Using PET-OMat-S+D3(BJ) in UPET 0.3.1, we computed the outward shift of the neighbours, maximum shift of a host atom and defect formation energy of 8 point defects in crystals that contain selenium. The table summarizes these results.

| crystal | crystal structure | defect | mean outward shift of neighbours (Å) | max. shift of a host atom (Å) | defect formation energy (eV) |
|---|---|---|---|---|---|
| InSe | P-6m2 | In vacancy (site 1 of 2), cell of 31 atoms | -0.77 | 1.352 | 1.3 |
| ZnCdHgSe3 | Imm2 | Hg vacancy, cell of 29 atoms | -0.36 | 0.457 | 2.0 |
| Cd2SeS | P-4m2 | Se vacancy, cell of 31 atoms | -0.45 | 0.449 | 2.7 |
| Zn3CdTe2SeS | Cm | Se-on-Cd antisite, cell of 32 atoms | 0.04 | 0.321 | 2.0 |
| GeAsSe | – | Ge-on-As antisite, sheet, cell of 24 atoms | -0.04 | 0.145 | 0.7 |
| In2TeSe | R3m | Se-on-Te antisite, cell of 28 atoms | -0.07 | 0.089 | -0.5 |
| Se5S | C2 | S-on-Se antisite (site 2 of 3), cell of 36 atoms | -0.07 | 0.078 | 0.0 |
| ZrHf3SeS7 | Cm | S vacancy (site 7 of 7), cell of 23 atoms | 0.06 | 0.077 | 4.0 |

A larger maximum shift of a host atom usually goes with a smaller outward shift of the neighbours in this set. An exception appears for the Se-on-Cd antisite in Zn3CdTe2SeS and the S-on-Se antisite in Se5S. Their maximum shifts of a host atom are 0.321 Å and 0.078 Å, so the maximum shift of a host atom of the Se-on-Cd antisite in Zn3CdTe2SeS is larger. Their outward shifts of the neighbours are 0.04 Å and -0.07 Å, so the outward shift of the neighbours of the Se-on-Cd antisite in Zn3CdTe2SeS is larger. Among these crystals, the maximum shift of a host atom is largest for the In vacancy in InSe (1.352 Å). It is smallest for the S vacancy in ZrHf3SeS7 (0.077 Å). The pure elements serve as the source and sink of atoms for each defect energy. All defects are neutral.